The table below lists the surface energy, band gap and ionisation energy of 9 films with (10-10) faces, all calculated with PBEsol in Quantum ESPRESSO.

```
crystal            crystal structure    film  surface energy (J/m²)  band gap (eV)  ionisation energy (eV)
HgS(10-10)                  wurtzite  14.4 Å                   0.21          0.249                     5.5
Li2ZrF6(10-10)                 P-31m   4.3 Å                   0.29          6.853                     8.7
ZnTe(10-10)                   P6_422   6.2 Å                   0.32          0.934                     4.7
MgTe(10-10)                 wurtzite   7.9 Å                   0.32          2.491                     5.9
Pb6SeS5(10-10)                 P-3m1   3.6 Å                   0.49          0.831                     4.5
Ga3As2P(10-10)                P6_3mc   3.4 Å                   0.53          1.762                     5.3
ZnS(10-10)                    P6_3mc   7.6 Å                   0.87          0.993                     5.1
LiYSi(10-10)                   P-62m   6.0 Å                   1.46          0.304                     3.1
ScAl3In2N6(10-10)               P31m   4.9 Å                   1.71          1.050                     5.2
```

Among these crystals, Li2ZrF6(10-10) has the largest band gap (6.853 eV). The smallest value, 0.249 eV, is found for HgS(10-10). One trend stands out: when the band gap is larger, the ionisation energy is in most cases higher too. Not every pair follows it. Compare ZnTe(10-10) and HgS(10-10): the band gap of ZnTe(10-10) is 0.934 eV, that of HgS(10-10) is 0.249 eV, but for the ionisation energy we find 4.7 eV for ZnTe(10-10) and 5.5 eV for HgS(10-10), so the ionisation energy of ZnTe(10-10) is lower.